### Crystals of the NiAs type: calculated bulk modulus, density, lattice parameter a and Young's modulus

Here we have 6 crystals of the NiAs type, and for each of them the bulk modulus, density, lattice parameter a and Young's modulus as calculated with PBE. The calculations were run in SIESTA.

```
crystal  bulk modulus (GPa)  density (g/cm³)  a (Å)  Young's modulus (GPa)
TiSi                    107              3.7   3.46                  105.5
NiS                     137              5.6   3.45                   65.3
NbP                     185              6.4   3.32                  270.9
ZrN                     242              7.2   3.20                  360.1
HfN                     254             13.5   3.16                  376.9
TiN                     276              5.3   2.95                  369.5
```

If we rank the crystals by bulk modulus, the ranking by lattice parameter a comes out precisely reversed. Among the crystals, 3 contain nitrogen. Their mean lattice parameter a is 3.10 Å, whereas that of the others is 3.41 Å. If we change only one element and move it down its group, the lattice parameter a does not change in one direction: TiN 2.95 Å, ZrN 3.20 Å, HfN 3.16 Å.